Memo on lattice parameter a, density and density of states near the Fermi level of crystals of the WC type

I ran LDA calculations in SIESTA for 19 crystals of the WC type and collected their lattice parameter a, density and density of states near the Fermi level in the table below. I derived the mean atomic mass from each formula. It is not an output of the calculations.

| crystal | a (Å) | density (g/cm³) | mean atomic mass (u) | DOS within 0.2 eV of the Fermi level (states/eV per atom) |
|---|---|---|---|---|
| AgPt | 2.7403 | 16.43 | 151.48 | 0.38 |
| PtRu | 2.7256 | 17.60 | 148.07 | 1.33 |
| HfSe | 3.4409 | 11.59 | 128.73 | 0.07 |
| AgMo | 2.7244 | 10.88 | 101.91 | 0.73 |
| WN | 2.8307 | 16.53 | 98.92 | 0.49 |
| RuMo | 2.7279 | 11.59 | 98.51 | 0.88 |
| TaN | 2.9027 | 15.57 | 97.48 | 0.04 |
| ZrCu | 2.9211 | 7.85 | 77.39 | 0.94 |
| AlSb | 3.2148 | 5.61 | 74.37 | 0.50 |
| InP | 3.7689 | 5.79 | 72.90 | 0.47 |
| SnC | 3.3033 | 7.59 | 65.36 | 0.45 |
| MoP | 3.1971 | 7.53 | 63.46 | 0.37 |
| TiSe | 3.3596 | 6.41 | 63.42 | 0.21 |
| AlMo | 2.8048 | 6.83 | 61.47 | 0.63 |
| TiCu | 2.6041 | 7.01 | 55.71 | 0.97 |
| MoN | 2.8384 | 9.29 | 54.98 | 0.52 |
| GeS | 3.5424 | 4.56 | 52.34 | 0.31 |
| CrN | 2.6350 | 7.13 | 33.00 | 0.64 |
| SiC | 2.8345 | 3.76 | 20.05 | 0.28 |

I find the largest lattice parameter a for InP, 3.7689 Å, and the smallest lattice parameter a for TiCu, 2.6041 Å. The data show an inverse link between lattice parameter a and density of states near the Fermi level, although some crystals may not follow it. Not every crystal fits. Compared with TaN, InP has a larger lattice parameter a (3.7689 Å versus 2.9027 Å) but a higher density of states near the Fermi level (0.47 states/eV per atom versus 0.04 states/eV per atom). ZrCu and AgPt are a second exception: ZrCu has the larger lattice parameter a (2.9211 Å against 2.7403 Å), yet its density of states near the Fermi level of 0.94 states/eV per atom is higher than the 0.38 states/eV per atom of AgPt. LDA usually gives volumes slightly smaller than measured, and so densities slightly too high.